The table lists effective hole mass and mean nearest-neighbour distance for 8 crystals of space group P-43m. I calculated all values with PBE in VASP.

```
crystal	hole mass (mₑ)	mean nearest-neighbour distance (Å)
NbTl6AsSe8	1.1	2.728
Y3SiBrN4	1.3	2.126
MgCd3S4	0.4	2.507
Y3ZnTlP4	0.8	2.640
KLi7O4	3.4	2.090
AlIn3P4	0.2	2.470
Rb4MoS4	2.4	2.791
ScB3N4	1.7	1.700
```

The effective hole mass ranges from 0.2 mₑ for AlIn3P4 to 3.4 mₑ for KLi7O4. Sorting by mean nearest-neighbour distance gives no clear order in the effective hole mass. The mean nearest-neighbour distance hardly differs between Y3SiBrN4 (2.126 Å) and KLi7O4 (2.090 Å). The effective hole mass does: 1.3 mₑ against 3.4 mₑ.